### Calculated electron affinity and ionisation energy for films that contain gallium

This table holds electron affinity and ionisation energy of 8 films that contain gallium, each computed with RPBE using VASP. Geometries come from an earlier relaxation with PBEsol.

```
crystal         crystal structure    film  electron affinity (eV)  ionisation energy (eV)
GaBP2(11-20)                 P3m1   5.2 Å                   5.148                    5.21
GaAs(110)             zinc blende  18.1 Å                   3.896                    4.80
Ga2SbAs(11-20)                R3m   8.3 Å                   3.801                    4.63
GaBi(110)             zinc blende   9.0 Å                   3.785                    3.89
Ga3Sb2As(100)                Imm2   8.4 Å                   3.781                    4.57
GaInSb2(11-20)               P3m1   8.9 Å                   3.673                    4.66
AlGaBi2(11-20)               P3m1   8.9 Å                   3.643                    4.30
ScAlGaN3(010)                Imm2   4.3 Å                   2.256                    4.21
```

Crystals with a higher ionisation energy mostly have a larger electron affinity. Not every pair follows this. For GaInSb2(11-20) the ionisation energy is 4.66 eV, for GaBi(110) it is 3.89 eV, yet the electron affinity of GaInSb2(11-20), at 3.673 eV, is smaller than the 3.785 eV of GaBi(110). The electron affinity is largest for GaBP2(11-20) and smallest for ScAlGaN3(010), at 5.148 eV and 2.256 eV.